**Selenium vacancies: outward shift of the neighbours and maximum shift of a host atom from calculation**

Each of the 10 selenium vacancies in this table has its outward shift of the neighbours and maximum shift of a host atom from a PBE+D3(BJ) calculation run in VASP.

| crystal | crystal structure | defect | mean outward shift of neighbours (Å) | max. shift of a host atom (Å) |
|---|---|---|---|---|
| ZrHfSe3S | P3m1 | Se vacancy (site 1 of 3), cell of 23 atoms | 0.0 | 0.05 |
| W2Mo2TeSe7 | Pm | Se vacancy (site 7 of 7), cell of 23 atoms | 0.0 | 0.05 |
| MoSe2 | P6_3/mmc | Se vacancy, cell of 23 atoms | 0.0 | 0.06 |
| WMoTeSe3 | P3m1 | Se vacancy (site 2 of 6), cell of 35 atoms | 0.1 | 0.16 |
| Ga4Se3S | P3m1 | Se vacancy (site 2 of 3), −2.4% biaxial strain in the (0001) plane, cell of 31 atoms | -0.2 | 0.26 |
| In4TeSe2S | P3m1 | Se vacancy (site 2 of 2), cell of 31 atoms | -0.3 | 0.26 |
| In4Se3S | P3m1 | Se vacancy (site 1 of 3), cell of 31 atoms | -0.3 | 0.27 |
| Ga3InSe3S | P3m1 | Se vacancy (site 1 of 3), cell of 31 atoms | -0.3 | 0.27 |
| BiSb3Te3Se3 | Cm | Se vacancy (next to 2 Bi and 4 Sb), cell of 29 atoms | -0.1 | 0.36 |
| Ti2Pt3Se10 | P-3m1 | Se vacancy (site 1 of 5), cell of 44 atoms | 0.4 | 0.39 |

Among the 3 crystals that contain molybdenum, the mean maximum shift of a host atom is 0.09 Å, compared with 0.27 Å among the others. Knowing the maximum shift of a host atom of a crystal here says little about its outward shift of the neighbours.